Below are 7 crystals that contain sulfur. Their band gaps were computed at the DD-PBE0 level with VASP. Before these calculations, all structures had been relaxed with HSE06+D3. Note on the mass column: it comes from the formula alone, not from the calculations.

| crystal | structure | mean atomic mass (u) | band gap (eV) |
|---|---|---|---|
| H5C9SClO | P-1 | 11.6 | 2.93 |
| CSO | R3m | 20.0 | 8.53 |
| CS2 | Pbcn | 25.4 | 5.60 |
| ScSiS3 | P-31m | 33.8 | 2.10 |
| WS2 | P6_3/mmc | 82.7 | 1.55 |
| PtS2 | CdI2 type | 86.4 | 1.02 |
| Bi2S2O | P4/nmm | 99.6 | 1.20 |

Of all the crystals, CSO has the largest band gap, with 8.53 eV. At the other end stands PtS2, with 1.02 eV. There is a general trend between the mean atomic mass and the band gap. It is not strict, but a higher mean atomic mass mostly means a smaller band gap. An example against the trend is CSO compared with H5C9SClO. With 20.0 u against 11.6 u, CSO has the higher mean atomic mass. Its band gap, however, is larger: 8.53 eV against 2.93 eV. The mean band gap depends on the group. It is 5.69 eV for the 3 crystals that contain carbon. It is 1.47 eV for those that do not.